Below are 16 crystals of space group R3m. Their mean nearest-neighbour distance and formation energy were computed at the PBE level with CP2K. One column is not a calculated result. The mean atomic mass follows from the formula of each crystal.

| crystal | mean atomic mass (u) | mean nearest-neighbour distance (Å) | formation energy (eV/atom) |
|---|---|---|---|
| Si5GeC2 | 30 | 2.0842 | 0.36 |
| ZnSiSb2 | 84 | 2.6241 | 0.09 |
| Sb3As5 | 92 | 2.6539 | 0.01 |
| In3BAs2P2 | 71 | 2.3908 | 0.00 |
| GaInN2 | 53 | 2.0248 | -0.13 |
| Al3In2As4N | 62 | 2.3751 | -0.24 |
| Ga2In5As3P4 | 76 | 2.5532 | -0.26 |
| Ga4SbAsP2 | 67 | 2.4451 | -0.30 |
| CoPtRu2Si8 | 57 | 2.3951 | -0.31 |
| Al3In4As4P3 | 67 | 2.4964 | -0.37 |
| CdHgSeS | 106 | 2.6254 | -0.41 |
| CuInS2 | 61 | 2.4011 | -0.45 |
| Zr2Co2BiSb | 105 | 2.6351 | -0.52 |
| CaZnIN | 62 | 2.5316 | -0.60 |
| CsLiICl | 76 | 3.1148 | -1.59 |
| BaMgTi2O6 | 35 | 1.9700 | -2.85 |

Look at the column for the mean nearest-neighbour distance. Its largest entry, 3.1148 Å, is that of CsLiICl. Its smallest entry, 1.9700 Å, is that of BaMgTi2O6. Compare any two crystals in the table. In most cases, the one with the larger mean nearest-neighbour distance also has the higher mean atomic mass. CaZnIN and In3BAs2P2 run against this tendency. Although CaZnIN has the larger mean nearest-neighbour distance (2.5316 Å, compared with 2.3908 Å for In3BAs2P2), its mean atomic mass of 62 u is lower than the 71 u of In3BAs2P2.